What follows is a table of 10 crystals that contain cadmium together with their transverse speed of sound and elastic constant C11. The values are not measured but calculated, using PET-OMAD-S as implemented in UPET 0.3.1. Unlike the other columns, the mean atomic mass requires no calculation of this kind, since it is fixed by the formula alone.

| crystal | structure | transverse speed of sound (km/s) | C11 (GPa) | mean atomic mass (u) |
|---|---|---|---|---|
| RbCdCl3 | cubic perovskite | 2.040 | 66.34 | 60.8 |
| Cd3HgTeSe3 | P3m1 | 1.473 | 66.53 | 112.8 |
| Zn3Cd2Te3Se2 | R3m | 1.826 | 76.45 | 96.2 |
| Cd2PCl | R3m | 1.587 | 77.94 | 72.8 |
| CdSnPbSe3 | P3m1 | 1.776 | 81.95 | 112.5 |
| SrCd2Si2 | I4/mmm | 2.195 | 93.77 | 73.7 |
| ZnCd2S3 | P3m1 | 2.111 | 94.07 | 64.4 |
| Zn4CdS5 | I-4m2 | 2.579 | 119.18 | 53.4 |
| Hf2Cd | I4/mmm | 1.808 | 162.20 | 156.5 |
| Zn3CdO4 | P3m1 | 2.266 | 167.22 | 46.6 |

The transverse speed of sound and the mean atomic mass tend to run in opposite directions: where the transverse speed of sound is higher, the mean atomic mass is mostly lower. A departure from this tendency is seen for Zn3Cd2Te3Se2 and Cd2PCl. Of the two, Zn3Cd2Te3Se2 has the higher transverse speed of sound, 1.826 km/s compared with 1.587 km/s, whereas its mean atomic mass, 96.2 u, is higher than the 72.8 u of Cd2PCl. The tendency is broken as well by SrCd2Si2 and RbCdCl3. Of the two, SrCd2Si2 has the higher transverse speed of sound (2.195 km/s against 2.040 km/s), whereas its mean atomic mass is higher: 73.7 u for SrCd2Si2 and 60.8 u for RbCdCl3. Averaged over the 3 crystals that contain selenium, the transverse speed of sound comes to 1.692 km/s, compared with 2.084 km/s for the remainder.